The numbers below are calculated, not measured: band gaps for 19 crystals of space group Pmn2_1, obtained with HSE06@PBE in GPAW. Before these calculations, the structures had been relaxed with a different method, PBE. Only the mean atomic mass is not a result of the calculations, since it is just the formula weight divided by the number of atoms.

| crystal | band gap (eV) | mean atomic mass (u) |
|---|---|---|
| OsSbP | 0.801 | 114.3 |
| AlInSbAs | 0.813 | 84.6 |
| OsAsP | 1.322 | 98.7 |
| Cd2SeS | 1.445 | 84.0 |
| ZnCdO2 | 1.464 | 52.4 |
| Al2SbAs | 1.530 | 62.7 |
| TaNbSe5 | 1.559 | 95.5 |
| In2TeS | 1.608 | 97.3 |
| Al3AsP2 | 1.994 | 36.3 |
| Cs2InAuCl6 | 2.025 | 79.0 |
| GaAlP2 | 2.253 | 39.7 |
| GeSnO4 | 2.366 | 42.6 |
| HfMoO5 | 2.435 | 50.6 |
| SnSiO4 | 3.539 | 35.1 |
| HfGeO4 | 3.546 | 52.5 |
| ZnBeO2 | 4.078 | 26.6 |
| PbSO4 | 5.445 | 50.5 |
| YHO2 | 6.420 | 30.5 |
| CsClO3 | 6.971 | 43.3 |

The band gap ranges from 0.801 eV for OsSbP up to 6.971 eV for CsClO3. Looking down the columns, crystals with a larger band gap usually show a lower mean atomic mass. Compare HfGeO4 with Al3AsP2. Although HfGeO4 has the larger band gap, 3.546 eV against 1.994 eV, its mean atomic mass of 52.5 u is higher than that of Al3AsP2, 36.3 u. CsClO3 and SnSiO4 are also an exception. The band gap of CsClO3 (6.971 eV) is larger than that of SnSiO4 (3.539 eV), and still the mean atomic mass of CsClO3 (43.3 u) is higher than the 35.1 u of SnSiO4.